# Volume per atom, density and formation energy across crystals of space group Pmma

Each row is one of 14 crystals of space group Pmma, with its calculated volume per atom, density and formation energy. The method was r2SCAN, and the program was the unnamed code.

| crystal | volume per atom (Å³) | density (g/cm³) | formation energy (eV/atom) |
|---|---|---|---|
| VWB4 | 8.283 | 9.29 | -0.40 |
| TaMoN2 | 10.321 | 12.26 | -0.77 |
| ZnCdSnO4 | 12.819 | 6.67 | -1.61 |
| ReWO6 | 13.405 | 7.22 | -2.02 |
| In3Ru2Pb | 21.690 | 9.62 | 0.01 |
| TaNbPd2 | 16.474 | 12.26 | -0.34 |
| Ni2CuGe2 | 12.856 | 8.43 | -0.18 |
| PtMo | 15.125 | 15.98 | -0.35 |
| ZnCdGeO4 | 11.666 | 6.39 | -1.55 |
| CoNiSn2 | 17.124 | 8.61 | -0.06 |
| ZrTiO4 | 12.867 | 4.37 | -3.49 |
| ZrTiTa2W2 | 17.960 | 13.39 | 0.16 |
| CuW | 13.767 | 14.92 | 0.38 |
| ZnCdPbO4 | 13.544 | 7.86 | -1.27 |

The highest density belongs to PtMo (15.98 g/cm³), and the lowest density to ZrTiO4 (4.37 g/cm³). Density and formation energy go together, as a rule. A higher density mostly comes with a higher formation energy. Compare TaMoN2 with Ni2CuGe2. The density is 12.26 g/cm³ for TaMoN2 and 8.43 g/cm³ for Ni2CuGe2. The formation energy is -0.77 eV/atom and -0.18 eV/atom. So TaMoN2 has the higher density and yet the lower formation energy. Split the table. The 5 crystals that contain oxygen average 6.50 g/cm³ in density, the remaining ones 11.64 g/cm³. Going down a group gives ZnCdGeO4 6.39 g/cm³, ZnCdSnO4 6.67 g/cm³, ZnCdPbO4 7.86 g/cm³. The density goes up every time.